The following 19 crystals of space group P3m1 are shown with Debye temperature and elastic constant C11. The calculations used PET-MAD-S 1.6 and were run in UPET 0.3.1. The mean atomic mass is not a calculated result. It follows from the formula.

```
crystal      mean atomic mass (u)  elastic Debye temperature (K)  C11 (GPa)
InAuPtSn                    156.4                         180.90        112
CdHg2Te3                    149.4                         113.29         55
AgPdSnSb                    113.7                         147.37         85
Ga5GePb2                    104.5                         170.12         72
Zn3HgTe2Se2                 101.2                         205.89         75
GaAgTeSe                     96.0                         155.24         64
ZnHgSeS                      94.3                         204.53         83
MgZn5Te5S                    85.1                         227.55         78
InCuSe2                      84.1                         207.43         89
BaZn2TeC                     81.5                         251.44         79
Nb4As3C                      76.1                         475.87        272
Al2Ga2SbAs3                  67.5                         323.62        115
Ga6SbAs3N2                   66.1                         303.92        114
Nb4CS3                       60.0                         494.21        268
Al2CuAg                      56.3                         337.11        146
Ga2InN3                      49.4                         506.56        296
Al3SbPN                      41.3                         340.62         99
ScAl2GaN4                    28.1                         650.81        318
Al6PN5                       21.9                         788.35        275
```

Where the Debye temperature is higher, the mean atomic mass is mostly lower. This does not hold for InAuPtSn and AgPdSnSb. InAuPtSn has the higher Debye temperature of the two, 180.90 K against 147.37 K. Its mean atomic mass of 156.4 u is higher than the 113.7 u of AgPdSnSb.